Calculations with PBE+U in VASP gave the formation energy, volume per atom and maximum atomic spin moment shown below for 13 crystals of space group Pnma. The column for mean atomic mass follows directly from each formula and involves no calculation of the crystal.

| crystal | formation energy (eV/atom) | volume per atom (Å³) | max. spin moment of an atom (μB) | mean atomic mass (u) |
|---|---|---|---|---|
| LiGdO2 | -3.21 | 13.2 | 6.8 | 49.05 |
| Gd3GaP3 | -1.08 | 23.0 | 7.0 | 90.63 |
| LiCoPO4 | -2.38 | 10.2 | 2.8 | 22.98 |
| RbVOF4 | -2.95 | 17.3 | 0.0 | 32.63 |
| NaTiMnO4 | -2.65 | 11.3 | 3.8 | 27.11 |
| CsNiSO4 | -1.69 | 19.2 | 1.0 | 41.09 |
| LiEuAs | -1.04 | 22.9 | 6.7 | 77.94 |
| LaCrO3 | -3.20 | 12.3 | 2.9 | 47.78 |
| EuGaAg2 | -0.31 | 22.9 | 6.8 | 109.36 |
| GdAl3Ni | -0.58 | 17.8 | 7.0 | 59.38 |
| NaGdGeO4 | -2.83 | 14.8 | 6.8 | 45.27 |
| EuZnS2 | -1.64 | 22.9 | 6.7 | 70.37 |
| CaCrGeO4 | -2.51 | 13.9 | 3.8 | 32.67 |

As a rule, the formation energy is higher for the crystals whose volume per atom is larger. One exception is RbVOF4 against LiCoPO4: RbVOF4 has the larger volume per atom (17.3 Å³ against 10.2 Å³), yet its formation energy is lower (-2.95 eV/atom against -2.38 eV/atom).

The 8 crystals that contain oxygen have a mean formation energy of -2.68 eV/atom. The others average -0.93 eV/atom. Of all entries, EuGaAg2 has the highest formation energy (-0.31 eV/atom). The lowest belongs to LiGdO2 (-3.21 eV/atom).